We look at 17 crystals of space group I4/mmm in this table. The density and mean nearest-neighbour distance were calculated with GFN1-xTB, using tblite 0.8.0. Mean atomic mass comes straight from the chemical formula, not from the calculations.

| crystal | mean atomic mass (u) | density (g/cm³) | mean nearest-neighbour distance (Å) |
|---|---|---|---|
| Nb2Se5 | 83.0 | 3.69 | 2.390 |
| Ag5Br4F | 87.8 | 5.93 | 2.627 |
| NbW6 | 170.8 | 16.85 | 2.791 |
| TiPd7 | 99.1 | 10.67 | 2.749 |
| Nb2S5 | 49.4 | 2.52 | 2.291 |
| Ti3VC4 | 30.3 | 5.42 | 2.089 |
| Ir | 192.2 | 20.54 | 2.660 |
| Rh | 102.9 | 11.75 | 2.631 |
| ZrV4N5 | 36.5 | 6.93 | 1.929 |
| LiPt8 | 174.2 | 18.54 | 2.709 |
| Ti5C2N3 | 30.5 | 5.36 | 2.077 |
| Cu5Br4F | 65.6 | 5.57 | 2.452 |
| Ti3CN2 | 30.6 | 5.40 | 2.067 |
| Nb7V | 87.7 | 8.24 | 2.828 |
| Pd | 106.4 | 11.18 | 2.745 |
| Ti3MoC4 | 35.9 | 6.06 | 2.130 |
| TaNb6 | 105.5 | 9.34 | 2.892 |

Of all crystals here, TaNb6 has the largest mean nearest-neighbour distance: 2.892 Å. ZrV4N5 has the smallest mean nearest-neighbour distance: 1.929 Å. Crystals with a larger mean nearest-neighbour distance tend to have a higher mean atomic mass as well. Take Nb7V and Ir. The mean nearest-neighbour distance of Nb7V is larger, 2.828 Å against 2.660 Å. But its mean atomic mass is lower, 87.7 u against 192.2 u.